**Computed values of ionisation energy, electron affinity and minimum direct gap for sheets that contain tellurium**

For 12 sheets that contain tellurium, the ionisation energy, electron affinity and minimum direct gap were calculated with LDA in GPAW 26.7.0, and the results are collected in the following table. All calculations were performed on structures that had been relaxed with r2SCAN+rVV10 beforehand.

```
crystal	form	ionisation energy (eV)	electron affinity (eV)	minimum direct gap (eV)
PbPTe3	2 layers	5.33	4.4	1.084
WTe2	single layer	5.00	3.9	1.069
WMoTe4	3 layers	5.09	4.0	1.047
GeSnBi4Te8	single layer	4.96	4.3	1.039
Sn2TeSe	single layer	4.55	3.6	0.946
Ge2TeSe	2 layers	4.58	3.7	0.893
SnBiSbTe4	single layer	5.21	4.6	0.830
SnTe	single layer	4.39	3.6	0.813
GeSnSb4Te8	single layer	4.75	4.2	0.778
Sb4Te3Se3	single layer	5.09	4.8	0.623
GeBiSbTe4	2 layers	5.00	4.5	0.543
ScInTe3	2 layers	5.33	4.9	0.536
```

As a rule, though not without exceptions, the crystals with the higher ionisation energies are also those with the larger electron affinities. The tendency does not hold for PbPTe3 and Sb4Te3Se3. Here PbPTe3 has the higher ionisation energy (5.33 eV, against 5.09 eV for Sb4Te3Se3), but its electron affinity, 4.4 eV, is smaller than the 4.8 eV found for Sb4Te3Se3.

Another deviation is observed for WTe2 and GeSnSb4Te8. Of the two, the higher ionisation energy belongs to WTe2, at 5.00 eV against 4.75 eV, whereas the electron affinity of WTe2 is smaller, at 3.9 eV against 4.2 eV. The 5 crystals that contain tin have a mean ionisation energy of 4.77 eV, while the mean for the remaining crystals is 5.06 eV.